**Computed change in volume per atom and density of states near the Fermi level of some point defects in crystals that contain tantalum**

The table collects calculated change in volume per atom and density of states near the Fermi level for 16 point defects in crystals that contain tantalum. The method was PBE, and the program VASP.

| crystal | crystal structure | defect | change in volume (%) | DOS within 0.4 eV of the Fermi level (states/eV per atom) |
|---|---|---|---|---|
| TaNbW2 | P2/m | 25% Zr | 1.14 | 0.80 |
| TiTaSi2 | Immm | As-doped, +1% biaxial strain in the (010) plane, cell of 32 atoms | 1.06 | 0.52 |
| TaCo2Ag | P4/mmm | 25% V | -1.79 | 0.65 |
| TaW5N6 | P3m1 | 16.7% O | -0.18 | 0.69 |
| TiTaAl6 | Cmmm | V-doped, cell of 32 atoms | -0.96 | 0.34 |
| HfTaAlC | P-3m1 | N-doped, cell of 32 atoms | -0.38 | 0.33 |
| Ta3Al5 | Pmmm | 5% Sn | 1.26 | 0.50 |
| Ta | bcc | Mn-doped, cell of 32 atoms | -1.26 | 1.25 |
| Ta2Ag2Te3S3 | Amm2 | 11.1% As | 0.22 | 0.23 |
| TaSiC2 | P3m1 | 16.7% V | -1.91 | 0.33 |
| TaCo2 | cubic Laves | Fe-doped, cell of 24 atoms | 0.27 | 1.42 |
| ZrTaC2 | P4/mmm | Mn-doped, cell of 32 atoms | -0.38 | 0.30 |
| YTaC2 | R-3m | B-doped, cell of 28 atoms | 0.78 | 0.21 |
| Ta5B6 | Cmmm | 16.7% N | 3.18 | 0.27 |
| ZrTa2WC4 | Cmmm | Nb-doped, cell of 32 atoms | 0.48 | 0.32 |
| TaNb3N4 | P-6m2 | W-doped, cell of 32 atoms | -0.43 | 0.09 |

Ordering the crystals by density of states near the Fermi level does not bring any evident order to their change in volume per atom.